Crystals with the cubic perovskite structure and their calculated lattice parameter a and minimum direct gap

We consider 10 crystals with the cubic perovskite structure. Their lattice parameter a and minimum direct gap were calculated at the revPBE level with SIESTA and are listed in the table.

| crystal | a (Å) | minimum direct gap (eV) |
|---|---|---|
| LaScO3 | 4.098 | 2.9 |
| SnPbO3 | 4.185 | 1.2 |
| SrTiO3 | 3.962 | 2.2 |
| HfPbO3 | 4.188 | 2.5 |
| CaSiO3 | 3.638 | 4.0 |
| GeSiO3 | 3.634 | 2.6 |
| PbTiO3 | 3.999 | 1.7 |
| KNbO3 | 4.054 | 2.1 |
| PbZrO3 | 4.216 | 2.5 |
| SrZrO3 | 4.201 | 3.6 |

The values of the minimum direct gap span a range between SnPbO3, at 1.2 eV, and CaSiO3, at 4.0 eV. No systematic connection between the minimum direct gap and the lattice parameter a is apparent in these results.